A comparison of band gap, mean nearest-neighbour distance and density across crystals that contain silicon

This table summarises the band gap, mean nearest-neighbour distance and density of 16 crystals that contain silicon. The values are not measured but were calculated with revPBE+D3(BJ) in CP2K. The column of mean atomic mass is obtained from the formula of each crystal rather than from the calculations.

| crystal | structure | band gap (eV) | mean nearest-neighbour distance (Å) | mean atomic mass (u) | density (g/cm³) |
|---|---|---|---|---|---|
| SiO2 | Ima2 | 5.890 | 1.61 | 20.0 | 1.91 |
| SiO2 | I4_1/amd | 6.225 | 1.76 | 20.0 | 3.88 |
| Si2N2O | Cmc2_1 | 5.500 | 1.67 | 20.0 | 2.88 |
| Si3N4 | P6_3/m | 4.303 | 1.73 | 20.0 | 3.23 |
| MgSiO3 | C2/m | 4.636 | 1.71 | 20.1 | 3.30 |
| CaAlSiH | P3m1 | 0.284 | 2.05 | 24.0 | 2.46 |
| Si2GeN4 | Cc | 3.554 | 1.75 | 26.4 | 4.37 |
| Si3Ge3N8 | Pm | 3.521 | 1.76 | 29.6 | 4.34 |
| Si2SnO6 | C2 | 3.409 | 1.66 | 30.1 | 3.72 |
| SnSiO4 | P2 | 2.622 | 1.72 | 35.1 | 4.12 |
| Si4GeSnC4 | R3m | 0.000 | 1.94 | 35.2 | 4.57 |
| SiGe5N8 | Pm | 2.604 | 1.81 | 35.9 | 4.94 |
| SiGe2C | P-4m2 | 0.000 | 2.14 | 46.3 | 4.75 |
| CaSi2Ge2 | P-3m1 | 0.000 | 2.56 | 48.3 | 4.01 |
| Si5Sn2C | Cmm2 | 0.000 | 2.19 | 48.7 | 4.09 |
| CaTl2Si2 | P4mm | 0.000 | 2.83 | 101.0 | 5.86 |

The density is highest for CaTl2Si2, at 5.86 g/cm³, and lowest for SiO2 (Ima2), at 1.91 g/cm³. The table shows a broad tendency for the density to follow the mean atomic mass: where the mean atomic mass is higher, the density is usually higher too. One departure concerns CaSi2Ge2 and Si2GeN4. With a mean atomic mass of 48.3 u, CaSi2Ge2 exceeds Si2GeN4 (26.4 u), while its density, at 4.01 g/cm³, is lower than that of Si2GeN4, at 4.37 g/cm³. CaSi2Ge2 has the heavier atoms yet the lower density. This is explained by its volume per atom, 20.0 Å³ as opposed to 10.0 Å³ for Si2GeN4, since density is simply the mean atomic mass over the volume per atom. A mean density of 3.30 g/cm³ is found for the 6 crystals that contain oxygen, as against 4.26 g/cm³ for the rest of the table.